Using VASP at the LAK level, the density, volume per atom and band gap were obtained for 20 crystals that contain cadmium. They are listed below. The mean atomic mass needs no calculation beyond the formula itself.

```
crystal,mean atomic mass (u),density (g/cm³),volume per atom (Å³),band gap (eV)
Mg3CdO4 (P-4m2),31.2,4.0,13.07,2.346
Mg3CdO4 (Pm-3m),31.2,4.8,10.80,2.066
CdMoSiO6 (P312),36.9,5.3,11.52,2.163
MgCdS2 (P3m1),50.2,3.4,24.64,2.724
Cr6CdGe (Pm-3),62.1,7.9,13.13,0.000
MgCdSe2 (P-4m2),73.7,4.3,28.39,2.266
MgCdSe2 (P3m1),73.7,4.3,28.50,2.111
TiCd (P4/nmm),80.1,6.6,20.07,0.000
CaCd2As2 (P-3m1),82.9,5.4,25.39,0.991
Cd2HgS3 (I-4m2),86.9,5.4,26.96,1.052
MgCd3 (R-3m),90.4,6.4,23.58,0.000
Mg2CdPb (F-43m),92.1,5.9,25.97,0.000
MgCdTe2 (P-4m2),98.0,4.5,36.06,2.003
SrCd (CsCl type),100.0,4.7,35.23,0.000
CdPbSeS (Pmm2),107.7,5.3,33.64,1.353
Cd2TeSe (P3m1),107.8,5.3,33.89,0.739
CdHg2Se3 (P3m1),125.1,6.7,31.13,0.000
CdHg3Se4 (R3m),128.8,6.8,31.21,0.000
HfCd (P4/nmm),145.4,10.6,22.73,0.000
CdPt3 (Cu3Au type),174.4,17.0,17.08,0.000
```

- Where the density is higher, the band gap is mostly smaller.
- Compare CaCd2As2 with SrCd: the density is 5.4 g/cm³ and 4.7 g/cm³ respectively, so CaCd2As2 has the higher density, yet its band gap is larger (0.991 eV against 0.000 eV).
- With almost equal densities, 5.3 g/cm³ for CdMoSiO6 and 5.4 g/cm³ for CaCd2As2, the two still differ clearly in band gap (2.163 eV, 0.991 eV).
- For the 3 crystals that contain oxygen, the mean band gap is 2.192 eV. The remaining crystals give 0.779 eV.